## Crystals of space group P3m1 that contain nitrogen: density and volume per atom

For 12 crystals of space group P3m1 that contain nitrogen, the table reports the density and volume per atom. These are calculated values: VASP was used with PBE throughout. Unlike the other columns, the mean atomic mass was not calculated but taken from the formula of each crystal.

| crystal | density (g/cm³) | mean atomic mass (u) | volume per atom (Å³) |
|---|---|---|---|
| B2AsN | 4.63 | 27.6 | 9.913 |
| TaV2RuCN3 | 9.37 | 54.7 | 9.701 |
| AlSbAsN | 4.64 | 59.4 | 21.248 |
| Zr3WMo2N6 | 9.00 | 61.1 | 11.277 |
| TaVN2 | 9.08 | 65.0 | 11.887 |
| HfTaNb4N6 | 10.32 | 67.9 | 10.928 |
| Cr2W2PN3 | 11.06 | 68.1 | 10.223 |
| AlW2N3 | 10.51 | 72.8 | 11.501 |
| ZrHf3Nb2N6 | 10.84 | 74.7 | 11.447 |
| HfTiTaN3 | 11.61 | 74.9 | 10.708 |
| TiNbW3N5 | 12.21 | 76.2 | 10.370 |
| TaW2MoCN3 | 13.80 | 87.3 | 10.504 |

Knowing the density of a crystal in this set does not tell you much about its volume per atom. To obtain the density, divide the mean atomic mass, in u, by the volume per atom, in Å³. The factor 1.6605 then turns the result into g/cm³. The volume per atom ranges from 9.701 Å³ for TaV2RuCN3 to 21.248 Å³ for AlSbAsN. Although B2AsN and AlSbAsN are almost equal in density (4.63 g/cm³ against 4.64 g/cm³), the volume per atom of B2AsN is 9.913 Å³ and that of AlSbAsN is 21.248 Å³.